**Calculated lattice parameter a and Fermi velocity of crystals of the NiAs type**

For 17 crystals of the NiAs type, the table gives the lattice parameter a and Fermi velocity as calculated with revTPSS in VASP. The mean atomic mass comes from the formula, not from the calculations.

\begin{tabular}{lrrr}
\hline
crystal & mean atomic mass (u) & a (Å) & mean Fermi velocity (×10⁵ m/s) \\
\hline
CrS & 42.0 & 3.35 & 2.84 \\
BAs & 42.9 & 3.21 & 11.37 \\
FeS & 44.0 & 3.31 & 2.85 \\
CoS & 45.5 & 3.30 & 2.85 \\
SiGe & 50.4 & 3.73 & 10.90 \\
AlAs & 51.0 & 3.73 & 6.47 \\
NbN & 53.5 & 2.99 & 4.35 \\
GaAs & 72.3 & 3.69 & 8.70 \\
InP & 72.9 & 3.84 & 6.72 \\
HfN & 96.2 & 3.13 & 4.85 \\
AgSn & 113.3 & 4.33 & 11.63 \\
PdSb & 114.1 & 4.08 & 7.67 \\
ZnPt & 130.2 & 3.67 & 5.48 \\
MnBi & 132.0 & 4.25 & 5.89 \\
PtSn & 156.9 & 4.11 & 9.96 \\
AuSn & 157.8 & 4.33 & 11.44 \\
PtBi & 202.0 & 4.36 & 9.14 \\
\hline
\end{tabular}

No crystal in the table exceeds the lattice parameter a of PtBi (4.36 Å), and none falls below that of NbN (2.99 Å). Crystals with a larger lattice parameter a tend to have a higher mean atomic mass as well. A counterexample is CrS, whose lattice parameter a of 3.35 Å is larger than the 2.99 Å of NbN, while its mean atomic mass, 42.0 u, is lower than the 53.5 u found for NbN. Among the crystals, 3 contain tin. Their mean lattice parameter a is 4.26 Å, that of the others 3.62 Å.